A table of films that contain gallium with their mean nearest-neighbour distance, band gap and electron affinity

Below are 10 films that contain gallium. Their mean nearest-neighbour distance, band gap and electron affinity come from PBEsol calculations carried out in the unnamed code.

| crystal | crystal structure | film | mean nearest-neighbour distance (Å) | band gap (eV) | electron affinity (eV) |
|---|---|---|---|---|---|
| Ga2InSb2As(11-20) | P3m1 | 8.6 Å | 2.58 | 0.66 | 4.004 |
| AlGaInSb2P(110) | C222_1 | 5.7 Å | 2.56 | 0.66 | 3.761 |
| Ga2HgSe2(010) | C2/m | 9.3 Å | 2.54 | 0.83 | 4.174 |
| GaIn2AsP2(010) | Cc | 12.3 Å | 2.43 | 1.00 | 4.134 |
| AlGaAsP(010) | Cm | 11.8 Å | 2.37 | 0.96 | 4.368 |
| GaAlP2(010) | Pmc2_1 | 6.7 Å | 2.31 | 1.68 | 3.847 |
| GaIn3N4(11-20) | R3m | 5.2 Å | 2.01 | 0.52 | 4.600 |
| ScGaN2(10-10) | R-3m | 3.6 Å | 1.97 | 0.99 | 3.483 |
| ScGa2InN4(11-20) | P3m1 | 6.7 Å | 1.94 | 1.51 | 3.573 |
| NbGaO4(010) | Cmmm | 6.7 Å | 1.92 | 2.91 | 4.368 |

No clear link between electron affinity and band gap can be seen in these values. The largest electron affinity belongs to GaIn3N4(11-20), at 4.600 eV. The smallest belongs to ScGaN2(10-10), at 3.483 eV.